For 9 crystals of three elements, densities of states near the Fermi level were calculated with PBEsol using FLEUR MaX-R8.1. The results are given below. The mean atomic mass is not a calculated result. It follows directly from the chemical formula.

\begin{tabular}{lrrr}
\hline
crystal & structure & mean atomic mass (u) & DOS within 0.2 eV of the Fermi level (states/eV per atom) \\
\hline
Ti2TaCu3 & P3m1 & 77.9 & 1.069 \\
VCr3Si4 & R3 & 39.9 & 0.905 \\
Li2CrO2 & P-3m1 & 19.6 & 0.877 \\
CaIr2O6 & P-31m & 57.8 & 0.760 \\
CaLiSn2 & F-43m & 71.1 & 0.461 \\
Y3Si2I & P-3m1 & 75.0 & 0.327 \\
NiPdSn2 & P2\_1/m & 100.6 & 0.311 \\
ZrWC2 & P-6m2 & 74.8 & 0.172 \\
InBP2 & P3m1 & 46.9 & 0.141 \\
\hline
\end{tabular}

Sorting the entries by density of states near the Fermi level does not produce any recognizable order in mean atomic mass. The highest density of states near the Fermi level in the table belongs to Ti2TaCu3 (1.069 states/eV per atom), the lowest to InBP2 (0.141 states/eV per atom).